## Crystals of space group P3m1: band gaps

Calculations with HSE06@PBE in GPAW supplied the band gaps shown for the 12 crystals of space group P3m1 in this table. Structural relaxation was done separately, with PBE+D3(BJ), prior to the calculations reported here. The column of mean atomic masses is derived from the formulas and is independent of the calculations.

| crystal | band gap (eV) | mean atomic mass (u) |
|---|---|---|
| ZrSnS4 | 1.85 | 56 |
| AlGa4In3S8 | 2.03 | 57 |
| Mo4SeS7 | 1.10 | 57 |
| HfSn4Se2S8 | 1.36 | 71 |
| AlGa4In3Se8 | 1.30 | 80 |
| ZrPtSe2S2 | 0.87 | 85 |
| ZrHfSe3S | 1.07 | 90 |
| Mo2Te2SeS | 0.85 | 93 |
| Hf5Se4S6 | 0.92 | 93 |
| AlGa4In3Te8 | 0.71 | 104 |
| AlGaIn2Te4 | 0.93 | 105 |
| In4I3Cl | 0.51 | 109 |

At 2.03 eV, the band gap of AlGa4In3S8 is the largest listed, whereas that of In4I3Cl, at 0.51 eV, is the smallest. Crystals with a higher mean atomic mass tend to have a smaller band gap, though the trend is not strict. Not every pair follows it, however. For AlGaIn2Te4 the mean atomic mass is 105 u and for Mo2Te2SeS it is 93 u, so AlGaIn2Te4 has the higher mean atomic mass, but its band gap of 0.93 eV is larger than the 0.85 eV found for Mo2Te2SeS. Going down the group, the band gap falls without interruption, as the series AlGa4In3S8 2.03 eV, AlGa4In3Se8 1.30 eV, AlGa4In3Te8 0.71 eV shows. The crystals ZrSnS4 and Mo4SeS7 have nearly the same mean atomic mass, 56 u and 57 u, but their band gap differs clearly, at 1.85 eV and 1.10 eV. Averaged over the 8 crystals that contain sulfur, the band gap is 1.26 eV, against 0.86 eV for the rest.

These results say nothing about whether each crystal can be made, and some of the structures exist only on paper.